### Calculated longitudinal speed of sound and volume per atom of crystals that contain zirconium

For 7 crystals that contain zirconium, the following table gives the longitudinal speed of sound and volume per atom as calculated with SevenNet-l3i5 in SevenNet.

```
crystal	structure	longitudinal speed of sound (km/s)	volume per atom (Å³)
Ba4Zr3HfO12	Im-3m	6.5	15.3
Zr4CoPt3Si4	Pm	5.2	16.2
ZrHfGe2O8	I-4	6.8	10.7
Zr3HfN4	Pm-3m	6.9	12.1
Ba2ZrRuO6	Fm-3m	6.3	14.3
Ca4Zr4S7O5	P1	5.3	19.7
ScZrVMn	Pmmm	4.9	17.5
```

- The longitudinal speed of sound ranges from 4.9 km/s for ScZrVMn to 6.9 km/s for Zr3HfN4.
- Where the volume per atom is larger, the longitudinal speed of sound is mostly lower.
- An exception is Ba4Zr3HfO12: its volume per atom of 15.3 Å³ is larger than that of Ba2ZrRuO6 (14.3 Å³), while its longitudinal speed of sound of 6.5 km/s is higher than that of Ba2ZrRuO6 (6.3 km/s).
- The 3 crystals that contain hafnium have a mean longitudinal speed of sound of 6.7 km/s, the others a mean of 5.4 km/s.

Calculations of this kind do not show whether all of these crystals can be made, and some of them exist only on paper.